The following table gives the minimum direct gap, ionisation energy and electron affinity of 6 films that contain nitrogen, as calculated with PBEsol+D3(BJ) in GPAW 26.7.0. Before these calculations, the structures were relaxed with r2SCAN.

```
crystal        crystal structure    film  minimum direct gap (eV)  ionisation energy (eV)  electron affinity (eV)
AlBN2(11-20)                P3m1   5.7 Å                    2.432                     5.1                     2.7
NaNO2(010)                  Imm2   5.4 Å                    2.514                     6.4                     3.8
Ga2AsN(100)               Pmn2_1   7.1 Å                    1.404                     5.3                     4.0
AlGaInN3(001)               P2_1   9.8 Å                    1.628                     6.1                     4.5
Ge2SnN4(010)              P2_1/m   8.0 Å                    0.252                     5.8                     5.5
AlN(10-10)              P6_3/mmc  11.4 Å                    1.915                     4.7                     2.8
```

The largest minimum direct gap in the table was found for NaNO2(010) (2.514 eV), the smallest for Ge2SnN4(010) (0.252 eV). On the whole, the electron affinity decreased as the minimum direct gap increased, so that crystals with a larger minimum direct gap mostly had a smaller electron affinity. An exception to this tendency was NaNO2(010): its minimum direct gap was larger than that of AlBN2(11-20) (2.514 eV against 2.432 eV), yet its electron affinity was larger (3.8 eV against 2.7 eV).